The table below lists the distance to the site's neighbours and change in volume per atom of 14 indium-doped crystals that contain oxygen, all calculated with PET-OMAD-S in UPET.

\begin{tabular}{lrrrr}
\hline
crystal & crystal structure & defect & mean distance to neighbours (Å) & change in volume (\%) \\
\hline
CaCu2O3 & Pmmn & In-doped, cell of 48 atoms & 2.2231 & -0.83 \\
TiCd2SnO6 & R3 & In-doped, cell of 40 atoms & 2.2145 & -0.50 \\
CoSnO2 & R-3m & In-doped, cell of 28 atoms & 2.2651 & -0.47 \\
CaHgSO & P6\_3mc & In-doped, +1.6\% biaxial strain in the (0001) plane, cell of 32 atoms & 2.1853 & 0.06 \\
SnSiO4 & Cmmm & In-doped, cell of 24 atoms & 2.1009 & 1.54 \\
ZnGeO3 & R3c & In-doped, cell of 40 atoms & 2.0695 & 1.76 \\
HgReO3 & cubic perovskite & In-doped, cell of 40 atoms & 2.0962 & 2.34 \\
Ga2CdO4 & spinel & In-doped, cell of 28 atoms & 2.1688 & 2.40 \\
MgZnO2 & C2 & In-doped, cell of 36 atoms & 2.0892 & 2.43 \\
ZnO & zinc blende & In-doped, cell of 32 atoms & 2.0882 & 2.53 \\
IrO2 & P4\_2/mnm & In-doped, cell of 24 atoms & 2.0916 & 2.58 \\
ScGaCu2O4 & P-3m1 & In-doped, cell of 32 atoms & 2.1661 & 2.82 \\
CoPtO2 & R-3m & In-doped, cell of 28 atoms & 2.0892 & 4.25 \\
GeO2 & P4\_2/mnm & In-doped, cell of 24 atoms & 2.0750 & 5.06 \\
\hline
\end{tabular}

As a rule, the change in volume per atom falls as the distance to the site's neighbours rises in this table. In-doped ScGaCu2O4 and In-doped ZnGeO3 go against this tendency. In-doped ScGaCu2O4 has the larger distance to the site's neighbours (2.1661 Å against 2.0695 Å), yet its change in volume per atom is larger than that of In-doped ZnGeO3: 2.82 % compared with 1.76 %. In distance to the site's neighbours, In-doped ZnGeO3 and In-doped GeO2 hardly differ (2.0695 Å and 2.0750 Å), yet the change in volume per atom of In-doped ZnGeO3 is 1.76 % while that of In-doped GeO2 is 5.06 %.